**Crystals that contain platinum: density of states near the Fermi level, Drude plasma energy and product of resistivity and mean free path**

Each of the 12 crystals that contain platinum in the table has its density of states near the Fermi level, Drude plasma energy and product of resistivity and mean free path listed, as calculated with PBEsol in the unnamed plane-wave code.

| crystal | structure | DOS within 0.2 eV of the Fermi level (states/eV per atom) | Drude plasma energy (eV) | resistivity × mean free path (×10⁻¹⁶ Ω m²) |
|---|---|---|---|---|
| Cu2Pt | cubic Laves | 0.34 | 6.319 | 9.53 |
| Al3CuPtRh | P4mm | 0.36 | 5.025 | 12.37 |
| PtRh | P4/mmm | 1.73 | 9.233 | 3.22 |
| Pt2Si3 | P-3m1 | 0.43 | 6.828 | 9.23 |
| Ag3Pt | Pmmm | 0.35 | 6.435 | 10.85 |
| YPt2 | cubic Laves | 0.56 | 3.711 | 16.95 |
| PtRhIr2 | P4mm | 1.05 | 7.791 | 4.82 |
| Cu2PtRh | P4mm | 1.16 | 5.495 | 7.08 |
| PtSn2 | fluorite | 0.35 | 5.859 | 13.97 |
| ScPt | CsCl type | 0.60 | 7.333 | 7.15 |
| AgPt3 | Cu3Au type | 0.87 | 6.571 | 6.83 |
| AuPt3 | I4/mmm | 1.41 | 5.941 | 6.43 |

Crystals with a higher density of states near the Fermi level mostly have a smaller product of resistivity and mean free path. Compare YPt2 with Cu2Pt. With 0.56 states/eV per atom, YPt2 has a higher density of states near the Fermi level than Cu2Pt (0.34 states/eV per atom), and still its product of resistivity and mean free path of 16.95 ×10⁻¹⁶ Ω m² is larger than that of Cu2Pt, which is 9.53 ×10⁻¹⁶ Ω m².

For the 4 crystals that contain rhodium, the mean density of states near the Fermi level is 1.07 states/eV per atom. For all other crystals it is 0.61 states/eV per atom. PtRh tops the table in density of states near the Fermi level with 1.73 states/eV per atom, while Cu2Pt comes last with 0.34 states/eV per atom.